This table covers 6 tellurium vacancies and gives gap between filled and empty levels, maximum shift of a host atom and outward shift of the neighbours for each. The values come from optB88-vdW calculations run in CP2K.

\begin{tabular}{lrrrrr}
\hline
crystal & crystal structure & defect & gap between filled and empty levels (eV) & max. shift of a host atom (Å) & mean outward shift of neighbours (Å) \\
\hline
WMoTe4 & P-6m2 & Te vacancy (next to 3 W), cell of 23 atoms & 0.1 & 0.297 & -0.240 \\
W3MoTe3Se5 & P3m1 & Te vacancy (site 1 of 3), cell of 35 atoms & 0.1 & 0.274 & -0.228 \\
GeSb2Te2Se2 & R3m & Te vacancy (next to 3 Sb), cell of 27 atoms & 0.1 & 0.370 & -0.176 \\
GeBi2Te4 & R-3m & Te vacancy (3-fold site), cell of 27 atoms & 0.4 & 0.408 & -0.170 \\
BiSb3Te6 & R3m & Te vacancy (site 2 of 6), cell of 29 atoms & 0.3 & 0.332 & -0.097 \\
BaTe & CsCl type & Te vacancy, cell of 31 atoms & 0.0 & 0.263 & 0.166 \\
\hline
\end{tabular}

No clear link between maximum shift of a host atom and outward shift of the neighbours appears here.